What follows is a table of Fermi velocity, c-axis product of resistivity and mean free path and formation energy for 13 crystals that contain copper, computed with VASP at the PBEsol level. Unlike the other columns, the mean atomic mass is not calculated in these runs. It is derived from the formula alone.

```json
[
  {"crystal": "TiAlCu2 (P4mm)", "mean Fermi velocity (×10⁵ m/s)": 3.6, "c-axis product of resistivity and mean free path (×10⁻¹⁶ Ω m²)": 8.84, "formation energy (eV/atom)": -0.203, "mean atomic mass (u)": 50.49},
  {"crystal": "AlCo2Cu (P4/mmm)", "mean Fermi velocity (×10⁵ m/s)": 1.9, "c-axis product of resistivity and mean free path (×10⁻¹⁶ Ω m²)": 10.57, "formation energy (eV/atom)": -0.126, "mean atomic mass (u)": 52.10},
  {"crystal": "TiAlCuRh (P4mm)", "mean Fermi velocity (×10⁵ m/s)": 3.2, "c-axis product of resistivity and mean free path (×10⁻¹⁶ Ω m²)": 12.45, "formation energy (eV/atom)": -0.563, "mean atomic mass (u)": 60.33},
  {"crystal": "NiCu (P-3m1)", "mean Fermi velocity (×10⁵ m/s)": 2.6, "c-axis product of resistivity and mean free path (×10⁻¹⁶ Ω m²)": 9.79, "formation energy (eV/atom)": 0.028, "mean atomic mass (u)": 61.12},
  {"crystal": "AlCuRu (I4mm)", "mean Fermi velocity (×10⁵ m/s)": 2.9, "c-axis product of resistivity and mean free path (×10⁻¹⁶ Ω m²)": 12.63, "formation energy (eV/atom)": -0.161, "mean atomic mass (u)": 63.87},
  {"crystal": "TiCu2Mo (P4mm)", "mean Fermi velocity (×10⁵ m/s)": 2.2, "c-axis product of resistivity and mean free path (×10⁻¹⁶ Ω m²)": 17.35, "formation energy (eV/atom)": 0.100, "mean atomic mass (u)": 67.73},
  {"crystal": "CoCu2Mo (P4mm)", "mean Fermi velocity (×10⁵ m/s)": 3.2, "c-axis product of resistivity and mean free path (×10⁻¹⁶ Ω m²)": 20.32, "formation energy (eV/atom)": 0.143, "mean atomic mass (u)": 70.49},
  {"crystal": "CuRh (P3m1)", "mean Fermi velocity (×10⁵ m/s)": 3.4, "c-axis product of resistivity and mean free path (×10⁻¹⁶ Ω m²)": 8.65, "formation energy (eV/atom)": 0.062, "mean atomic mass (u)": 83.23},
  {"crystal": "AlCuIr (P3m1)", "mean Fermi velocity (×10⁵ m/s)": 5.6, "c-axis product of resistivity and mean free path (×10⁻¹⁶ Ω m²)": 12.19, "formation energy (eV/atom)": -0.208, "mean atomic mass (u)": 94.25},
  {"crystal": "InCuAg2 (P4/mmm)", "mean Fermi velocity (×10⁵ m/s)": 11.5, "c-axis product of resistivity and mean free path (×10⁻¹⁶ Ω m²)": 9.38, "formation energy (eV/atom)": 0.015, "mean atomic mass (u)": 98.53},
  {"crystal": "Cu2W (P6/mmm)", "mean Fermi velocity (×10⁵ m/s)": 2.7, "c-axis product of resistivity and mean free path (×10⁻¹⁶ Ω m²)": 6.76, "formation energy (eV/atom)": 0.365, "mean atomic mass (u)": 103.64},
  {"crystal": "Cu2Pt (I4/mmm)", "mean Fermi velocity (×10⁵ m/s)": 8.0, "c-axis product of resistivity and mean free path (×10⁻¹⁶ Ω m²)": 10.35, "formation energy (eV/atom)": -0.108, "mean atomic mass (u)": 107.39},
  {"crystal": "Ta2CuRu (P4mm)", "mean Fermi velocity (×10⁵ m/s)": 4.0, "c-axis product of resistivity and mean free path (×10⁻¹⁶ Ω m²)": 17.38, "formation energy (eV/atom)": -0.102, "mean atomic mass (u)": 131.63}
]
```

The c-axis products of resistivity and mean free path do not follow the Fermi velocities in any clear way across this set.